### Crystals that contain magnesium: calculated maximum zone-centre phonon frequency without LO shift and Young's modulus

The maximum zone-centre phonon frequency without LO shift and Young's modulus of 9 crystals that contain magnesium are tabulated below. I obtained them from calculations with PET-OMat-S, carried out in UPET.

```
crystal             max. phonon at Γ, no LO shift (cm⁻¹)  Young's modulus (GPa)
MgTiO3 (R3c)                                      766.24                 191.64
MgMnSeS (Pmm2)                                    310.51                  43.40
MgZn3CdSe5 (Imm2)                                 315.07                  57.28
Mg3Ni (Cu3Au type)                                331.24                  69.71
Mg2Co3Ni3C2 (Pmmm)                                694.50                 218.74
Mg5SeS4 (Cm)                                      359.23                  49.05
Mg3BN3 (P4/mmm)                                  1720.71                 141.05
Mg4GaNi5 (P4/m)                                   324.97                  76.95
Mg2Zn2TeSe3 (Fmm2)                                284.35                  51.98
```

Mg3BN3 has the highest maximum zone-centre phonon frequency without LO shift in the table, at 1720.71 cm⁻¹, and Mg2Zn2TeSe3 the lowest maximum zone-centre phonon frequency without LO shift, at 284.35 cm⁻¹. The data show a positive link between Young's modulus and maximum zone-centre phonon frequency without LO shift, although some crystals may not follow it.

One exception is MgZn3CdSe5: its Young's modulus is higher than that of Mg5SeS4 (57.28 GPa against 49.05 GPa), yet its maximum zone-centre phonon frequency without LO shift is lower (315.07 cm⁻¹ against 359.23 cm⁻¹). Mg2Co3Ni3C2 and Mg3BN3 are a second exception: Mg2Co3Ni3C2 has the higher Young's modulus (218.74 GPa against 141.05 GPa), yet its maximum zone-centre phonon frequency without LO shift of 694.50 cm⁻¹ is lower than the 1720.71 cm⁻¹ of Mg3BN3. Mean maximum zone-centre phonon frequency without LO shift: 317.29 cm⁻¹ for the 4 crystals that contain selenium, 767.53 cm⁻¹ for the others.

These results say nothing about whether each crystal can be made. Some of the listed ones exist only on paper.